# Crystals of space group Pm-3n: density and volume per atom

Calculated density and volume per atom are given for 17 crystals of space group Pm-3n, using RPBE as implemented in VASP. Mean atomic mass is derived from composition, not from the calculations.

```
crystal,density (g/cm³),volume per atom (Å³),mean atomic mass (u)
B,2.9,6.2,10.81
C,2.7,7.4,12.01
Na,1.0,39.9,22.99
Mn,8.3,11.0,54.94
Ni,8.5,11.4,58.69
Zn,6.7,16.1,65.38
Ga,5.8,20.1,69.72
Ge,5.9,20.4,72.63
As,6.2,20.1,74.92
Sr,2.5,58.9,87.62
Mo,9.8,16.3,95.95
Te,7.1,30.0,127.60
Ba,3.2,70.2,137.33
Ta3Sb,14.6,18.9,166.15
Lu,9.0,32.2,174.97
Ir,20.8,15.3,192.22
Bi,10.4,33.4,208.98
```

Across the set, density spans 1.0 g/cm³ (Na) to 20.8 g/cm³ (Ir). The data show a tendency for mean atomic mass to be higher where density is higher. For Ni and Ba, the trend is reversed: 8.5 g/cm³ against 3.2 g/cm³ in density, but 58.69 u against 137.33 u in mean atomic mass, so the mean atomic mass of Ni is lower. The lower density of Ba compared with Ni, despite heavier atoms, follows from the room its atoms occupy: the volume per atom is 70.2 Å³ against 11.4 Å³. Density is mean atomic mass divided by volume per atom.